# Crystals that contain cadmium: formation energy and longitudinal speed of sound

Values of formation energy and longitudinal speed of sound for 8 crystals that contain cadmium are given below. They were calculated with UPET 0.3.1 at the PET-OMat-S level.

```json
[
  {"crystal": "CdS", "structure": "zinc blende", "formation energy (eV/atom)": -0.65, "longitudinal speed of sound (km/s)": 4.12},
  {"crystal": "AlCdSbSe", "structure": "R3m", "formation energy (eV/atom)": -0.42, "longitudinal speed of sound (km/s)": 3.93},
  {"crystal": "LiLaCdAs2", "structure": "Pmmm", "formation energy (eV/atom)": -0.75, "longitudinal speed of sound (km/s)": 3.87},
  {"crystal": "Cd2CuAg3Sn2Se8", "structure": "C2", "formation energy (eV/atom)": -0.35, "longitudinal speed of sound (km/s)": 3.46},
  {"crystal": "Zn2CdHgTe2Se2", "structure": "Pm", "formation energy (eV/atom)": -0.46, "longitudinal speed of sound (km/s)": 3.32},
  {"crystal": "Cd2HgTeSeS", "structure": "C2", "formation energy (eV/atom)": -0.43, "longitudinal speed of sound (km/s)": 3.20},
  {"crystal": "LiCdSb", "structure": "P6_3mc", "formation energy (eV/atom)": -0.34, "longitudinal speed of sound (km/s)": 2.95},
  {"crystal": "Cd4Bi6ICl", "structure": "C2", "formation energy (eV/atom)": -0.16, "longitudinal speed of sound (km/s)": 1.77}
]
```

In most cases, the crystal with the higher formation energy has the lower longitudinal speed of sound. Compare AlCdSbSe with Zn2CdHgTe2Se2. The formation energy is −0.42 eV/atom for AlCdSbSe and −0.46 eV/atom for Zn2CdHgTe2Se2. The longitudinal speed of sound is 3.93 km/s for AlCdSbSe and 3.32 km/s for Zn2CdHgTe2Se2, so AlCdSbSe has the higher longitudinal speed of sound despite its higher formation energy. The same happens for Cd2CuAg3Sn2Se8 and Cd2HgTeSeS. Of the two, Cd2CuAg3Sn2Se8 has the higher formation energy (−0.35 eV/atom vs. −0.43 eV/atom). Its longitudinal speed of sound is still higher (3.46 km/s vs. 3.20 km/s). For Cd4Bi6ICl the formation energy is −0.16 eV/atom, the highest value here. For LiLaCdAs2 it is −0.75 eV/atom, the lowest value.